Films that contain copper: work function and density of states near the Fermi level

For 8 films that contain copper, we worked out the work function and density of states near the Fermi level. The method was PBE, and the program was Quantum ESPRESSO. The table shows the values.

```json
[
  {"crystal": "Cu2Sb(100)", "crystal structure": "–", "film": "8 Å, Cu at the surface", "work function (eV)": 4.66, "DOS within 0.2 eV of the Fermi level (states/eV per atom)": 0.39},
  {"crystal": "Cu4SO3(101)", "crystal structure": "–", "film": "10 Å, S at the surface", "work function (eV)": 5.31, "DOS within 0.2 eV of the Fermi level (states/eV per atom)": 0.49},
  {"crystal": "CuRu3(11-20)", "crystal structure": "P-6m2", "film": "8.1 Å", "work function (eV)": 4.35, "DOS within 0.2 eV of the Fermi level (states/eV per atom)": 1.19},
  {"crystal": "CuPt3(110)", "crystal structure": "Pmmm", "film": "9.0 Å", "work function (eV)": 5.50, "DOS within 0.2 eV of the Fermi level (states/eV per atom)": 1.30},
  {"crystal": "CdCu2(110)", "crystal structure": "I4/mmm", "film": "8.7 Å", "work function (eV)": 4.52, "DOS within 0.2 eV of the Fermi level (states/eV per atom)": 0.34},
  {"crystal": "Al2Cu(101)", "crystal structure": "I4/mcm", "film": "9.5 Å", "work function (eV)": 4.53, "DOS within 0.2 eV of the Fermi level (states/eV per atom)": 0.40},
  {"crystal": "AlCo2Cu2(001)", "crystal structure": "I4/mmm", "film": "21.9 Å", "work function (eV)": 4.46, "DOS within 0.2 eV of the Fermi level (states/eV per atom)": 1.11},
  {"crystal": "CuPt(11-20)", "crystal structure": "WC type", "film": "6.8 Å", "work function (eV)": 4.75, "DOS within 0.2 eV of the Fermi level (states/eV per atom)": 0.78}
]
```

Looking at the work function and the density of states near the Fermi level together, we find no clear relation between them.